The table lists the electronic permittivity, maximum zone-centre phonon frequency without LO shift and volume per atom of 6 crystals of four elements. All values were calculated with PBE in VASP.

| crystal | electronic relative permittivity | max. phonon at Γ, no LO shift (cm⁻¹) | volume per atom (Å³) |
|---|---|---|---|
| HfMoPbO6 (F-43m) | 7.141 | 884 | 14.258 |
| ScGa2InO6 (R3) | 4.705 | 626 | 11.342 |
| BaCaZr2O6 (Amm2) | 4.626 | 739 | 14.822 |
| RbCa4AsO3 (P-6m2) | 4.352 | 480 | 25.046 |
| MgSnB2O6 (R-3) | 3.382 | 1203 | 9.937 |
| CsRbHfCl6 (F-43m) | 2.717 | 318 | 32.879 |

A larger volume per atom usually means a lower maximum zone-centre phonon frequency without LO shift in this table. The link is a tendency, not an exact one. An exception appears with HfMoPbO6 and ScGa2InO6. Of the two, HfMoPbO6 has the larger volume per atom: 14.258 Å³ versus 11.342 Å³. Its maximum zone-centre phonon frequency without LO shift, however, is higher: 884 cm⁻¹ versus 626 cm⁻¹. Of all crystals in the table, CsRbHfCl6 has the largest volume per atom, at 32.879 Å³. The smallest volume per atom belongs to MgSnB2O6, at 9.937 Å³.